## Maximum atomic spin moment and gap between filled and empty levels in point defects in crystals that contain iodine

The table below lists the maximum atomic spin moment and gap between filled and empty levels of 6 point defects in crystals that contain iodine, all of which I calculated with PBE0 in VASP 6.6.1. The structures used here had been relaxed beforehand with PBE, not with the method of the calculations themselves.

```
crystal     crystal structure                        defect  max. spin moment of an atom (μB)  gap between filled and empty levels (eV)
Cs2SnI4Br2             I4/mmm    Te-doped, cell of 36 atoms                              0.92                                     0.599
Cs4HI2F                  Cmmm     O-doped, cell of 32 atoms                              0.74                                     3.190
CdHgAsI                   R3m  Hg vacancy, cell of 27 atoms                              0.54                                     0.327
Cs2SnI3Br3               Fmm2    Te-doped, cell of 36 atoms                              0.46                                     1.806
KIO3                       P1                      12.5% Si                              0.17                                     1.180
Cs2SnI6                 Fm-3m  Cs vacancy, cell of 35 atoms                              0.03                                     0.492
```

Sorting the crystals by gap between filled and empty levels brings no clear order into their maximum atomic spin moment. The maximum atomic spin moment ranges from 0.03 μB for the Cs vacancy in Cs2SnI6 to 0.92 μB for Te-doped Cs2SnI4Br2.